Consider the 8 films that contain gallium in the table below, whose surface energy, ionisation energy and minimum direct gap have been obtained from PBE calculations run in Quantum ESPRESSO 7.5.

```
crystal	crystal structure	film	surface energy (J/m²)	ionisation energy (eV)	minimum direct gap (eV)
Ga3AlN4(010)	Cm	6.4 Å	1.8	5.881	2.0
MgGaInO4(11-20)	R3m	5.1 Å	1.1	5.802	1.5
AlGa4P5(100)	I-4	8.7 Å	1.1	4.633	1.3
GaP(11-20)	R-3m	7.8 Å	0.8	5.137	1.1
AlGa5P6(010)	Cm	11.7 Å	0.7	5.417	1.7
Al2GaAs2N(100)	Imm2	5.7 Å	0.7	5.193	0.8
GaAs(110)	zinc blende	12.2 Å	0.6	4.897	0.9
GaInBiI(10-10)	P6_3mc	13.2 Å	0.1	4.801	0.3
```

- The minimum direct gap is largest for Ga3AlN4(010), at 2.0 eV, and smallest for GaInBiI(10-10), at 0.3 eV.
- Broadly speaking, the crystals with a higher surface energy are also those with a larger minimum direct gap, though the link is a tendency rather than a rule.
- AlGa4P5(100) and AlGa5P6(010) go against this tendency. AlGa4P5(100) has the higher surface energy (1.1 J/m² against 0.7 J/m²), yet its minimum direct gap is smaller: 1.3 eV against 1.7 eV.
- For the 4 crystals that contain aluminium, the minimum direct gap averages 1.4 eV, whereas the remaining crystals have a mean of 1.0 eV.